## Germanium interstitials: calculated defect formation energy and maximum shift of a host atom

We calculated the defect formation energy and maximum shift of a host atom for 12 germanium interstitials and collected the results in the table below. The method was MACE-MPA-0, and the program was MACE 0.3.16.

| crystal | crystal structure | defect | defect formation energy (eV) | max. shift of a host atom (Å) |
|---|---|---|---|---|
| GeSiC2 | P6_3mc | Ge interstitial, cell of 33 atoms | 7.7 | 2.4 |
| Cd4SiGeO8 | P2/m | Ge interstitial, cell of 29 atoms | 3.9 | 0.6 |
| Si3Ge3N8 | P-6 | Ge interstitial, cell of 29 atoms | 3.9 | 0.1 |
| SiGe5N8 | Pm | Ge interstitial, cell of 29 atoms | 3.3 | 0.2 |
| Si10GeSn | Cm | Ge interstitial, cell of 37 atoms | 2.8 | 0.1 |
| Si2Ge | Cm | Ge interstitial, cell of 37 atoms | 2.6 | 0.1 |
| SiGe | zinc blende | Ge interstitial, cell of 55 atoms | 2.6 | 2.4 |
| Si5Ge3 | Pm | Ge interstitial, cell of 33 atoms | 2.6 | 0.1 |
| SiGe3 | P3m1 | Ge interstitial, cell of 37 atoms | 2.4 | 2.5 |
| SiGe6Sn | P3m1 | Ge interstitial, cell of 33 atoms | 2.2 | 1.6 |
| Si6Ge5Sn | P3m1 | Ge interstitial, cell of 37 atoms | 2.0 | 2.2 |
| Si15Ge | Cm | Ge interstitial, cell of 49 atoms | 0.2 | 0.1 |

We also compared the maximum shift of a host atom with the defect formation energy, but in this table the two showed no clear relation. Of all the crystals, the Ge interstitial in GeSiC2 had the highest defect formation energy (7.7 eV), while the Ge interstitial in Si15Ge had the lowest (0.2 eV).

The defects we considered were neutral. Their energies referred to atoms exchanged with the pure elements.